This table holds calculated values, not measured ones: the minimum direct gap and volume per atom of 7 crystals that contain sulfur, obtained with r2SCAN in the unnamed code.

```
crystal     structure  minimum direct gap (eV)  volume per atom (Å³)
Zn2Pb2SeS3       P3m1                    1.415                 27.00
MgZn5S6            Cm                    2.889                 20.09
CdPbS2         I4/mcm                    0.367                 22.75
Zn3CdSeS3         R3m                    2.003                 21.70
MgZn3S4          R-3m                    0.986                 16.57
Ba2H3S6N        P-62m                    0.931                 21.86
BaW2S6           C2/m                    1.098                 25.27
```

The largest volume per atom in the table belongs to Zn2Pb2SeS3, at 27.00 Å³, and the smallest to MgZn3S4, at 16.57 Å³. In this table I see no clear relation between the volume per atom and the minimum direct gap. Zn3CdSeS3 and Ba2H3S6N have nearly the same volume per atom, 21.70 Å³ and 21.86 Å³, but clearly different minimum direct gaps: 2.003 eV and 0.931 eV.